### A table of crystals that contain oxygen with their volume per atom and density

We calculated the volume per atom and density of 10 crystals that contain oxygen with CHGNet 0.3.0 in the chgnet package, and the table collects the results. Only the mean atomic mass is taken from the formula. The other values are calculated. Calculations of this kind do not show whether all of these crystals can be made. Some of them exist only on paper.

| crystal | structure | volume per atom (Å³) | mean atomic mass (u) | density (g/cm³) |
|---|---|---|---|---|
| TaAlO4 | P2/c | 10.34 | 45.32 | 7.281 |
| Sr4MgHf3O10 | I-4m2 | 17.32 | 59.46 | 5.702 |
| Si2SnO6 | C222 | 16.88 | 30.10 | 2.962 |
| GeFe2O4 | spinel | 11.06 | 35.47 | 5.327 |
| MgTi2O5 | Cmcm | 11.69 | 25.00 | 3.552 |
| Na2CoSnO4 | C2/m | 11.84 | 35.95 | 5.040 |
| Gd2O3 | Ia-3 | 16.05 | 72.50 | 7.503 |
| Zn5CoO6 | P3m1 | 12.38 | 40.15 | 5.385 |
| ZrHfO4 | P4/mmm | 11.12 | 55.62 | 8.302 |
| BaAl2B2O7 | R32 | 15.40 | 27.08 | 2.919 |

ZrHfO4 has the highest density in the table, 8.302 g/cm³, and BaAl2B2O7 the lowest, 2.919 g/cm³. Comparing any two crystals, the one with the higher mean atomic mass usually has the higher density too. The tendency does not hold for Sr4MgHf3O10 and TaAlO4. Although Sr4MgHf3O10 has the higher mean atomic mass, 59.46 u compared with 45.32 u, its density of 5.702 g/cm³ is lower than the 7.281 g/cm³ of TaAlO4. The volume per atom of Sr4MgHf3O10 is 17.32 Å³, compared with 10.34 Å³ for TaAlO4. This explains why Sr4MgHf3O10 is less dense despite its heavier atoms, because density equals mean atomic mass divided by volume per atom.